### Table of crystals of space group R3m with minimum direct gaps

Below are 11 crystals of space group R3m. The columns give their minimum direct gaps. These values come from HSE06@PBE calculations in GPAW. A separate relaxation with rev-vdW-DF2 gave the crystal structures. The column for mean atomic mass needs no calculation. It follows directly from the formula.

| crystal | mean atomic mass (u) | minimum direct gap (eV) |
|---|---|---|
| SiPbSbP | 97 | 1.711 |
| AlGaO3 | 29 | 3.645 |
| HgPbSe2 | 141 | 1.225 |
| PbIBr | 138 | 3.089 |
| WTeS | 114 | 2.014 |
| SiPbSbAs | 108 | 1.383 |
| HgPbSeS | 130 | 1.211 |
| SnPbTeS | 121 | 0.426 |
| LiPO3 | 17 | 5.285 |
| SnPbTeSe | 133 | 0.393 |
| B2SeC | 28 | 3.942 |

The minimum direct gap mostly falls as the mean atomic mass grows. A few crystals may break this pattern. Compare PbIBr with SiPbSbAs. The mean atomic mass is higher for PbIBr, at 138 u against 108 u. The minimum direct gap of PbIBr, 3.089 eV, is nevertheless larger than that of SiPbSbAs, 1.383 eV. HgPbSe2 and SnPbTeS likewise go against the tendency. The mean atomic mass of HgPbSe2 (141 u) is higher than that of SnPbTeS (121 u). Even so, the minimum direct gap of HgPbSe2 (1.225 eV) is larger than that of SnPbTeS (0.426 eV).